Volume per atom and density of elemental crystals

Here I have collected volume per atom and density for 7 elemental crystals. All values were calculated with BLYP, using VASP 6.6.1.

\begin{tabular}{lrr}
\hline
crystal & volume per atom (Å³) & density (g/cm³) \\
\hline
Co (P6/mmm) & 11.5 & 8.48 \\
Ni (P6/mmm) & 11.6 & 8.38 \\
Fe (Fmmm) & 11.8 & 7.83 \\
Fe (diamond) & 15.0 & 6.18 \\
Al (P6\_3/mmc) & 17.5 & 2.56 \\
Ge (Fmmm) & 21.8 & 5.54 \\
Rb (I4/mmm) & 95.4 & 1.49 \\
\hline
\end{tabular}

- The volume per atom is largest for Rb, with 95.4 Å³, and smallest for Co, with 11.5 Å³.
- In most pairs of crystals, the one with the higher density has the smaller volume per atom.
- Compare Ge and Al: density 5.54 g/cm³ and 2.56 g/cm³, volume per atom 21.8 Å³ and 17.5 Å³. Here the crystal with the higher density has the larger volume per atom, against the trend.
- Ge has the larger volume per atom, yet it is denser than Al. The mean atomic mass settles this: 73 u for Ge against 27 u for Al. Because density is mass per atom over volume per atom, the heavier atoms are the whole reason.